**Calculated minimum direct gap, electron affinity and ionisation energy for films that contain lead**

Values of minimum direct gap, electron affinity and ionisation energy for 13 films that contain lead are given below. They were computed with GPAW using PBEsol. The calculations use structures previously relaxed with PBE.

| crystal | crystal structure | film | minimum direct gap (eV) | electron affinity (eV) | ionisation energy (eV) |
|---|---|---|---|---|---|
| PbF2(010) | Pnma | 7.8 Å | 4.3 | 2.20 | 6.532 |
| WPbO4(001) | I4_1/a | 6.1 Å | 3.5 | 3.86 | 7.374 |
| SrPbTe2(11-20) | R-3m | 4.7 Å | 2.3 | 2.69 | 4.883 |
| TiSnPb2O6(100) | I4/m | 11.4 Å | 2.0 | 4.01 | 5.901 |
| Pb2SeS(11-20) | R-3m | 4.3 Å | 1.8 | 3.09 | 4.716 |
| Pb3TeSeS(11-20) | P3m1 | 4.4 Å | 1.6 | 3.40 | 4.898 |
| Pb3SeS2(110) | I4/mmm | 6.1 Å | 1.4 | 3.14 | 4.511 |
| PbS(001) | rock salt | 12.0 Å | 1.3 | 3.23 | 4.509 |
| SnPbTeSe(11-20) | R3m | 4.5 Å | 1.3 | 3.49 | 4.685 |
| SnPbSe2(100) | P4/nmm | 6.5 Å | 1.0 | 3.89 | 4.458 |
| GePb(110) | zinc blende | 4.6 Å | 0.9 | 3.96 | 4.331 |
| PbSnS2(10-10) | R-3m | 7.3 Å | 0.9 | 4.30 | 5.062 |
| SiPbC2(11-20) | R3m | 3.4 Å | 0.6 | 4.22 | 4.795 |

Among the crystals listed, minimum direct gap is largest for PbF2(010) and smallest for SiPbC2(11-20), with 4.3 eV and 0.6 eV respectively. A larger electron affinity mostly goes with a smaller minimum direct gap. TiSnPb2O6(100) departs from the tendency relative to PbS(001): electron affinity 4.01 eV against 3.23 eV, minimum direct gap 2.0 eV against 1.3 eV. Its minimum direct gap is thus larger although its electron affinity is larger. Electron affinity is almost equal for WPbO4(001) (3.86 eV) and SnPbSe2(100) (3.89 eV), whereas minimum direct gap is 3.5 eV and 1.0 eV respectively.